**Table of bulk modulus and band gap for crystals of space group Pnma**

The table below lists the bulk modulus and band gap of 7 crystals of space group Pnma, all calculated with r2SCAN in the unnamed plane-wave code.

```
crystal  bulk modulus (GPa)  band gap (eV)
PtSi                    189           0.00
GdScO3                  177           4.43
GaIr                    154           0.00
NiGe                    149           0.00
TlAgSe                   45           0.91
TlAgTe                   39           0.90
TlAgS                    34           0.64
```

There is no clear trend linking bulk modulus to band gap among these crystals. Here one element moves down its group (TlAgS 34 GPa, TlAgSe 45 GPa, TlAgTe 39 GPa), and the bulk modulus changes direction along the way.